Calculated distance to the site's neighbours and change in volume per atom of point defects in crystals that contain silicon

Each of the 13 point defects in crystals that contain silicon below appears with its distance to the site's neighbours and change in volume per atom. The values come from calculations with r2SCAN in VASP.

```
crystal	crystal structure	defect	mean distance to neighbours (Å)	change in volume (%)
Zr4Co7Si6	Im-3m	16.7% Sn	2.758	4.0
Si2Sn	Pm	Sb-doped, cell of 24 atoms	2.687	0.0
PtSi	Pnma	6.25% Ga	2.659	0.2
Co3IrSi4	R3	12.5% Ge	2.623	1.4
MoSi2	P6_222	16.7% P	2.612	0.5
RhSi	P2_13	Sb-doped, cell of 32 atoms	2.612	2.3
Si7Sn9	Cm	5.56% Ga	2.475	-1.5
SiGe	wurtzite	25% As	2.405	0.9
NbMoSiC	P3m1	25% B	2.271	1.1
TaSi5C6	P3m1	4.17% P	2.180	2.4
Si5Ge7	R3	14.3% N	2.069	-9.3
Si5Ge2C3	Cm	16.7% B	2.016	2.6
In2Si2O7	C2/m	25% Nb	1.901	5.8
```

We find no clear connection between the change in volume per atom and the distance to the site's neighbours among these crystals. At the top of the range in distance to the site's neighbours stands Zr4Co7Si6 with 16.7% Sn with 2.758 Å. At the bottom stands In2Si2O7 with 25% Nb with 1.901 Å. A mean distance to the site's neighbours of 2.156 Å characterizes the 3 crystals that contain carbon, while the remaining crystals average 2.480 Å.